# The volume per atom and degree of spin polarisation near the Fermi level of crystals that contain ruthenium

This table gives the volume per atom and degree of spin polarisation near the Fermi level for 8 crystals that contain ruthenium. The values come from calculations with LDA, done in VASP 6.6.1. The mean atomic mass in the table was not calculated. It is taken from the formula.

```
crystal            volume per atom (Å³)  mean atomic mass (u)  degree of spin polarisation (%)
Sr2RuPbO6 (I4/m)                   13.2                    58                            81.02
Fe3RuPb4 (R3)                      17.7                   137                            57.46
AlNi2Ru (Heusler)                  11.7                    61                            38.52
CoRu3 (Cmmm)                       12.9                    91                            14.44
SrRuO3 (I4/mcm)                    11.6                    47                            11.42
La2ScRuO6 (Fm-3m)                  12.2                    52                            10.50
Co3RuSi4 (R3)                      11.0                    49                             8.24
CoRu5 (P-6m2)                      12.7                    94                             1.61
```

- At the top of the range in volume per atom stands Fe3RuPb4, with 17.7 Å³. At the bottom stands Co3RuSi4, with 11.0 Å³.
- The table shows a link between the two properties. A larger volume per atom mostly comes with a higher mean atomic mass.
- Sr2RuPbO6 does not fit the pattern when set beside CoRu5. Its volume per atom is larger (13.2 Å³ against 12.7 Å³). Its mean atomic mass is lower (58 u against 94 u).